### Calculated densities for crystals of space group Immm that contain selenium

Calculated densities are given for 15 crystals of space group Immm that contain selenium. The calculations were done with r2SCAN in VASP. The mean atomic mass is not a result of the calculations. It follows from the formula.

| crystal | density (g/cm³) | mean atomic mass (u) |
|---|---|---|
| Pb3TeSe2 | 8.021 | 151.2 |
| Pb5Se4S | 7.947 | 138.4 |
| BiSbSe3 | 6.815 | 113.5 |
| Ge2PbSe3 | 6.601 | 98.2 |
| Cd3Se2S | 6.592 | 87.9 |
| GaIn3Te3Se | 6.507 | 109.5 |
| Sn3PbSeS3 | 5.955 | 92.3 |
| Sn5Se4S | 5.851 | 94.1 |
| Sn3Se2S | 5.778 | 91.0 |
| Ge5Se4S | 5.457 | 71.1 |
| Ge3Se2S | 5.301 | 68.0 |
| Sr2PdSe3 | 5.267 | 86.4 |
| Mg5Cd2Se7 | 5.018 | 64.2 |
| CrGe2SeS2 | 4.888 | 56.7 |
| Y2Se3 | 4.688 | 82.9 |

At the top of the range in density stands Pb3TeSe2, with 8.021 g/cm³. At the bottom stands Y2Se3, with 4.688 g/cm³. A tendency is seen between mean atomic mass and density. Where the mean atomic mass is higher, the density is mostly higher too.

One exception is Sn5Se4S compared with Cd3Se2S: Sn5Se4S has the higher mean atomic mass of the two (94.1 u against 87.9 u), yet its density is lower (5.851 g/cm³ against 6.592 g/cm³). Sn5Se4S is less dense than Cd3Se2S, although its atoms are heavier. This is explained by the room they take up. The volume per atom is 26.720 Å³ for Sn5Se4S, against 22.135 Å³ for Cd3Se2S. Since density is mean atomic mass divided by volume per atom, the larger volume accounts for the difference.